We report the net spin moments per atom of 9 crystals of space group P4/mmm, calculated at the HSE06 level with VASP 6.6.1. The geometries used here were obtained from earlier relaxations with PBEsol. Values of the mean atomic mass are derived from the formula rather than from the calculations. Calculations of this sort leave open whether every crystal here can be made, and some remain purely theoretical.

```
crystal	mean atomic mass (u)	net moment per atom (μB)
LaEuTi2O6	48.26	0.72
Ba2TaFeO6	60.74	0.50
NbCrN2	43.23	0.58
RbFeCl4	47.19	0.00
RbFeBr4	76.82	0.00
NdBi2BrO4	88.26	0.37
RbFeF4	36.22	0.00
Eu2TiSnO6	56.65	1.40
La2AlNiO6	45.95	0.03
```

No clear relationship between the mean atomic mass and the net spin moment per atom emerges from this table. The mean net spin moment per atom is 0.00 μB for the 3 crystals that contain rubidium and 0.60 μB for all others.